## Crystals of space group Cm and their transverse speed of sound and minimum optical phonon frequency

For 8 crystals of space group Cm, we compute the transverse speed of sound and minimum optical phonon frequency with PET-MAD-S 1.6, using UPET 0.3.1, and collect the results in the table below.

```
crystal     transverse speed of sound (km/s)  min. optical phonon at Γ (cm⁻¹)
MgCd5TeSe5                              1.73                               33
GaIn3Sb4                                2.00                               38
Y2GaIn3N6                               2.69                               74
AlIn2AsP2                               2.77                               66
TaNb2P3                                 3.77                              135
Zr3HfTiN5                               4.05                              119
ZrHfTi2N4                               4.17                              141
B6AsP5                                  6.65                              160
```

B6AsP5 has the highest minimum optical phonon frequency in the table (160 cm⁻¹), and MgCd5TeSe5 has the lowest minimum optical phonon frequency (33 cm⁻¹). As a rule, the table shows a higher transverse speed of sound for crystals whose minimum optical phonon frequency is higher. The trend breaks for Y2GaIn3N6 and AlIn2AsP2. Although the minimum optical phonon frequency of Y2GaIn3N6 is higher (74 cm⁻¹, compared with 66 cm⁻¹ for AlIn2AsP2), the transverse speed of sound of Y2GaIn3N6 is lower (2.69 km/s, compared with 2.77 km/s). The 3 crystals that contain indium have a mean minimum optical phonon frequency of 59 cm⁻¹, while the others average 118 cm⁻¹. Whether all of these crystals can be made is a question these calculations do not answer, and some of them exist only on paper.